Calculated static permittivity and maximum zone-centre phonon frequency without LO shift of crystals that contain nitrogen

For each of 12 crystals that contain nitrogen, static permittivity and maximum zone-centre phonon frequency without LO shift are given. These were obtained with PBE, run in Quantum ESPRESSO.

```
crystal,static relative permittivity,"max. phonon at Γ, no LO shift (cm⁻¹)"
Ge3N4 (I-43d),12.26,813
MgSiN2 (Pna2_1),8.92,931
GaAlN2 (P4/mmm),34.41,627
ScNbN2O (Cmmm),33.59,829
BC2N (Pmm2),6.96,1216
Mg4HfN4 (P-43m),11.05,655
NaNO2 (Imm2),5.39,1310
ZnSiN2 (Pna2_1),10.06,911
MgSiN2 (R-3m),16.72,751
YAlN2 (R3m),12.78,690
Zr3N4 (I-43d),16.03,748
Si3N4 (P6_3/m),8.20,1028
```

GaAlN2 has the highest static permittivity in the table, at 34.41. NaNO2 has the lowest, at 5.39. A higher static permittivity mostly goes with a lower maximum zone-centre phonon frequency without LO shift here. Compare ScNbN2O (static permittivity 33.59, maximum zone-centre phonon frequency without LO shift 829 cm⁻¹) with Mg4HfN4 (static permittivity 11.05, maximum zone-centre phonon frequency without LO shift 655 cm⁻¹). ScNbN2O has the higher static permittivity, yet the higher maximum zone-centre phonon frequency without LO shift.